The table lists the calculated elastic constant C33, formation energy and estimated Vickers hardness of 14 crystals that contain arsenic. All values were obtained with LDA in CP2K 2026.2.

```
crystal             C33 (GPa)  formation energy (eV/atom)  estimated Vickers hardness (GPa)
In6As5P (P3m1)          111.6                       -0.21                              4.24
GaIn2As3 (P3m1)         122.2                       -0.22                              4.77
In3AsP2 (P3m1)          123.6                       -0.21                              4.80
AlIn2AsP2 (P3m1)        137.8                       -0.30                              5.40
GaIn2AsP2 (I-4m2)       106.1                       -0.25                              5.46
Ga3SbAs2 (P3m1)         135.2                       -0.24                              5.83
Al3Ga3SbAs5 (P3m1)      140.0                       -0.36                              6.12
Al2AsP (P3m1)           167.1                       -0.55                              6.70
Al3As2P (I-4m2)         118.9                       -0.54                              6.79
GaAs (wurtzite)         163.5                       -0.32                              6.85
Al3AsP2 (I-4m2)         125.6                       -0.59                              7.11
AlB2AsP2 (I-4m2)        257.3                       -0.20                             14.29
B3SbAs2 (I-4m2)         256.1                        0.15                             17.62
B3SbAsP (P3m1)          338.0                        0.06                             18.46
```

- The elastic constants C33 and estimated Vickers hardnesses in the table are broadly correlated: crystals with a higher elastic constant C33 mostly show a higher estimated Vickers hardness.
- One deviation from the trend is found when AlIn2AsP2 is compared with Al3As2P: with a higher elastic constant C33 (137.8 GPa against 118.9 GPa), AlIn2AsP2 nevertheless has an estimated Vickers hardness that is lower (5.40 GPa against 6.79 GPa).
- The 3 crystals that contain boron have a mean estimated Vickers hardness of 16.79 GPa, whereas the mean for the remaining crystals is 5.82 GPa.
- The estimated Vickers hardness is highest for B3SbAsP (18.46 GPa) and lowest for In6As5P (4.24 GPa).